### Crystals of space group P3m1: calculated elastic constant C33, elastic constant C12 and shear modulus

The table lists the elastic constant C33, elastic constant C12 and shear modulus of 8 crystals of space group P3m1, which we calculate with PET-OMat-S in UPET.

```
crystal      C33 (GPa)  C12 (GPa)  shear modulus (GPa)
NbCrW2N4        665.97        190                  174
RuRe            576.42        222                  158
Cu2RhIr         320.35        150                   91
Al3CuIr         284.08         93                   73
AlB2Sb2As       203.88         44                   60
TiSnPbC         121.78         44                   28
Mg3Cd3TeS5       81.67         40                   17
Mg6Cd2Se3S5      81.02         41                   17
```

The elastic constant C33 is highest for NbCrW2N4, at 665.97 GPa, and lowest for Mg6Cd2Se3S5, at 81.02 GPa. As a tendency, the table pairs a higher elastic constant C33 with a higher shear modulus.